# Formation energy and net spin moment per atom of crystals of space group C2/m

The following values of the formation energy and net spin moment per atom refer to 18 crystals of space group C2/m and were obtained from rev-vdW-DF2 calculations performed with VASP.

```
crystal,formation energy (eV/atom),net moment per atom (μB)
V2NiO6,-2.1115,0.222
FePO3,-1.5110,0.000
MnCdCl4,-1.1908,0.833
MnCl2,-1.1727,0.000
CdFeCl4,-1.0009,0.667
MnFeCl4,-0.9845,1.500
MnNi2Cl6,-0.8868,1.000
ScMnSe3,-0.8150,0.000
Mn2CN2O2,-0.7662,0.000
FeNi2Br6,-0.6043,0.889
MnH4S2Cl2,-0.4616,0.556
FeC2N2O2,-0.3725,0.571
MoSn2Se6,-0.3125,0.059
MnBiSe3,-0.2964,0.000
CrAsSe3,-0.2433,0.531
CrPSe4,-0.2300,0.497
MnAsSe3,-0.2233,0.000
CoCuTe3,0.0114,0.111
```

No consistent relation between the net spin moment per atom and the formation energy can be seen in these data.